Crystals that contain hafnium: calculated elastic constant C44 and transverse speed of sound

This table holds the elastic constant C44 and transverse speed of sound that I calculated for 15 crystals that contain hafnium. The calculations were done with MACE-MPA-0 in MACE 0.3.16.

```
crystal,C44 (GPa),transverse speed of sound (km/s)
Hf3TaC4 (Pm-3m),210.6,4.1
HfSiO4 (I4_1/amd),105.4,3.9
ZrHfTiN3 (I4mm),105.9,3.8
HfTiCN (P-6m2),104.9,3.8
SrHfO3 (P4/mbm),93.6,3.6
Ba2ZrHfO6 (Fm-3m),82.9,3.6
Ca2HfGeO6 (Fm-3m),45.8,3.3
Lu2Hf2O7 (Fd-3m),93.3,3.3
HfNbO4 (P-42_1m),74.2,3.1
HfWCN (R3m),143.5,2.8
HfRuPb2O6 (Fm-3m),51.4,2.5
BaHfAl4 (F-43m),36.9,2.5
ZrHfO4 (I-4m2),20.0,2.5
Hf4Ru2BN (P-3m1),49.7,2.1
Hf6GaPb (Pm-3),39.5,1.9
```

Crystals with a higher elastic constant C44 mostly have a higher transverse speed of sound as well. An exception is HfWCN: its elastic constant C44 (143.5 GPa) is higher than that of Ba2ZrHfO6 (82.9 GPa), yet its transverse speed of sound (2.8 km/s) is lower than that of Ba2ZrHfO6 (3.6 km/s). Of all the crystals, Hf3TaC4 has the highest elastic constant C44, at 210.6 GPa, and ZrHfO4 has the lowest, at 20.0 GPa.